# Point defects in crystals that contain hafnium: substitution energy and density of states near the Fermi level

This table covers 9 point defects in crystals that contain hafnium. For each one it gives the substitution energy and density of states near the Fermi level. We calculated these with PBE, using Quantum ESPRESSO.

```
crystal,crystal structure,defect,substitution energy (eV),DOS within 0.4 eV of the Fermi level (states/eV per atom)
Zr2Hf2NbN5,R3m,"O-doped, cell of 40 atoms",-1.322,0.32
Hf2S,P6_3/mmc,"O-doped, cell of 24 atoms",-0.888,0.42
HfNbAlC,P-3m1,"N-doped, cell of 32 atoms",-0.731,0.36
Hf3Nb3Al2C4,P-3m1,"N-doped, cell of 36 atoms",-0.573,0.32
HfNi2,cubic Laves,"Pd-doped, cell of 24 atoms",-0.014,0.77
HfTiH4,R-3m,"Fe-doped, cell of 24 atoms",2.264,0.41
ZrHf2TiN4,P2/m,"W-doped, cell of 32 atoms",3.349,0.36
HfTiBN,R3m,"Pb-doped, cell of 28 atoms",7.069,0.35
ZrHfTi2N4,P2/m,"Pb-doped, cell of 32 atoms",7.548,0.40
```

Taking only the 3 crystals that contain niobium, the mean density of states near the Fermi level is 0.33 states/eV per atom. Taking all the others, it is 0.45 states/eV per atom. In this table, the density of states near the Fermi level and the substitution energy do not seem to be related. Each defect is neutral. Its energy is for atoms taken from or given to the pure elements.